Calculated volume per atom and density of crystals of space group C2/m

Below are 16 crystals of space group C2/m with their volume per atom and density. All values come from PBE calculations run in the unnamed plane-wave code.

```
crystal   volume per atom (Å³)  density (g/cm³)
Ir                        15.1            21.11
Au                        18.1            18.07
Tl                        31.2            10.87
Hg                        31.3            10.65
Mo2H                      11.3             9.44
Ta2Si3                    16.1             9.18
Nb                        18.2             8.49
WSe2                      24.3             7.79
HfSi3O2                   14.3             5.72
Ag4BrCl3                  22.8             5.62
TiSn2O6                   12.5             5.61
Nb2O5                     14.3             4.39
B5P                        8.7             2.71
Mg                        23.1             1.74
Ca                        42.4             1.57
Li                        20.2             0.57
```

The volume per atom is largest for Ca and smallest for B5P, with values of 42.4 Å³ and 8.7 Å³. We see no clear link between the density and the volume per atom among these crystals. Density is the mean atomic mass divided by the volume per atom. With mass in u and volume in Å³, multiplying by 1.6605 gives g/cm³. The mean volume per atom is 13.7 Å³ for the 3 crystals that contain oxygen and 21.8 Å³ for all others.